Crystals that contain barium: Young's modulus, Poisson's ratio and density

Calculation setup: PBE, code VASP. The table gives Young's modulus, Poisson's ratio and density for 13 crystals that contain barium.

| crystal | Young's modulus (GPa) | Poisson's ratio | density (g/cm³) |
|---|---|---|---|
| BaSrHf2O6 (Fm-3m) | 250.85 | 0.2411 | 7.8 |
| Ba2HfTiO6 (Fm-3m) | 251.91 | 0.2390 | 7.2 |
| Ba2ZrHfO6 (P4/mmm) | 241.12 | 0.2413 | 7.1 |
| BaZr2PbO6 (P4/mmm) | 210.33 | 0.2710 | 6.9 |
| BaSnO3 (cubic perovskite) | 218.01 | 0.2271 | 6.9 |
| Ba2TiPbO6 (Amm2) | 141.39 | 0.2477 | 6.9 |
| Ba4SnPbO8 (P2/m) | 87.16 | 0.3261 | 6.7 |
| BaCaSn2O6 (P4/mmm) | 204.14 | 0.2578 | 6.0 |
| BaSr2Ti2SnO9 (P3m1) | 239.74 | 0.2438 | 5.7 |
| BaSe (rock salt) | 53.63 | 0.2495 | 4.8 |
| BaLi2Se2 (I4/mmm) | 54.09 | 0.2593 | 4.4 |
| BaSr3F8 (Pm-3m) | 75.94 | 0.2969 | 4.3 |
| BaSrCl4 (Pmmn) | 32.01 | 0.3298 | 3.2 |

There is an inverse tendency between Young's modulus and Poisson's ratio. Where the Young's modulus is higher, the Poisson's ratio is mostly lower. Compare BaZr2PbO6 with BaSe: Young's modulus 210.33 GPa against 53.63 GPa, so BaZr2PbO6 has the higher Young's modulus. Its Poisson's ratio, 0.2710, is still higher than the 0.2495 of BaSe.